How crystals that contain aluminium compare in Debye temperature, shear modulus, elastic constant C11 and mean nearest-neighbour distance

Each of the 12 crystals that contain aluminium in this table comes with its Debye temperature, shear modulus, elastic constant C11 and mean nearest-neighbour distance, as calculated with rigid-ion Morse in LAMMPS.

```
crystal,structure,elastic Debye temperature (K),shear modulus (GPa),C11 (GPa),mean nearest-neighbour distance (Å)
LiAlO2,P4_12_12,442.47,22,120,1.78
Mg3Al2O6,R3m,480.16,31,216,1.92
Mg4ScAlO7,P6_3/mmc,583.62,48,221,1.96
SrAl2SnO6,P4/mmm,546.15,73,239,2.01
MgAl2O4,spinel,746.74,80,268,1.92
MgAl4CoO8,F-43m,712.03,82,269,1.92
MgZnAl4O8,F-43m,713.23,84,280,1.91
ZnAl2O4,spinel,686.10,87,293,1.91
AlCuSn2O6,R3,483.03,68,311,1.96
Ti2AlCuO6,R3,635.93,81,356,1.89
ScAlO3,R3c,796.07,106,408,1.88
Al2O3,R-3c,943.59,135,488,1.82
```

The elastic constant C11 generally follows the shear modulus. Crystals with a higher shear modulus mostly show a higher elastic constant C11, even if not all of them do. MgAl4CoO8 and AlCuSn2O6 go against this trend. MgAl4CoO8 has the higher shear modulus (82 GPa against 68 GPa), yet its elastic constant C11 is lower, at 269 GPa against 311 GPa. No crystal in the table exceeds the elastic constant C11 of Al2O3, at 488 GPa, and none falls below that of LiAlO2, at 120 GPa.

These calculations say nothing about whether each crystal can be made in practice. Some of them exist only on paper.